The following 15 crystals of four elements are shown with effective electron mass and band gap. The calculations used r2SCAN and were run in the unnamed plane-wave code. The geometries come from an earlier relaxation with PBE. The mean atomic mass comes from the chemical formula, not from the calculations.

| crystal | structure | electron mass (mₑ) | mean atomic mass (u) | band gap (eV) |
|---|---|---|---|---|
| MgAlInO4 | R3m | 0.32 | 32.87 | 3.062 |
| Zn2Al2CdO6 | R3m | 0.34 | 35.74 | 1.062 |
| Al2Ga3InN6 | P-4m2 | 0.21 | 38.50 | 1.747 |
| In4SiGe3O14 | R-3m | 0.22 | 42.24 | 1.731 |
| Zn2Ga2CdO6 | R3m | 0.19 | 43.51 | 0.747 |
| BaHfAl2O6 | P4/mmm | 0.60 | 46.58 | 2.496 |
| MgZnCd2O4 | P3m1 | 0.17 | 47.31 | 0.790 |
| HfGe2SnO8 | Cm | 0.35 | 47.54 | 2.740 |
| Zn2In2CdO6 | R3m | 0.16 | 51.71 | 0.803 |
| Sr2ZrPbO6 | P4/mmm | 0.23 | 56.97 | 0.945 |
| LuYTa2O8 | P2 | 2.11 | 62.81 | 4.653 |
| ZnCdSeS | Pmm2 | 0.13 | 72.21 | 1.377 |
| ZnPt3SO5 | Pm | 0.58 | 76.27 | 0.579 |
| Y2Ni2BiSb | R3m | 0.74 | 104.32 | 0.333 |
| GeSn2Te2Se | P3m1 | 0.26 | 107.37 | 0.503 |

Sorting these crystals by effective electron mass gives no clear order in mean atomic mass. LuYTa2O8 has the largest effective electron mass in the table, 2.11 mₑ. ZnCdSeS has the smallest effective electron mass, 0.13 mₑ. Going down the group in Zn2Al2CdO6 0.34 mₑ, Zn2Ga2CdO6 0.19 mₑ, Zn2In2CdO6 0.16 mₑ, the effective electron mass falls at each step.